Here we compare 7 films with (0001) faces by their surface energy and mean nearest-neighbour distance. All values come from calculations with r2SCAN in the unnamed code.

\begin{tabular}{lrrrr}
\hline
crystal & crystal structure & film & surface energy (J/m²) & mean nearest-neighbour distance (Å) \\
\hline
Co(0001) & hcp & 18.1 Å & 2.24 & 2.43 \\
ScInO3(0001) & R-3 & 14.2 Å & 1.37 & 2.06 \\
Zr3C2(0001) & R-3c & 8.0 Å & 1.17 & 2.26 \\
Ti(0001) & hcp & 6.9 Å & 2.26 & 2.79 \\
Ga3Pt2(0001) & P-3m1 & 21.0 Å & 1.21 & 2.54 \\
Cu(0001) & hcp & 8.2 Å & 1.56 & 2.51 \\
LiNbO3(0001) & R-3 & 9.5 Å & 0.33 & 1.91 \\
\hline
\end{tabular}

The smallest mean nearest-neighbour distance belongs to LiNbO3(0001) (1.91 Å), the largest mean nearest-neighbour distance to Ti(0001) (2.79 Å). The mean nearest-neighbour distance and the surface energy tend to rise together: a larger mean nearest-neighbour distance usually comes with a higher surface energy. Ga3Pt2(0001) runs against this tendency: its mean nearest-neighbour distance is larger than that of Co(0001) (2.54 Å against 2.43 Å), yet its surface energy is lower (1.21 J/m² against 2.24 J/m²).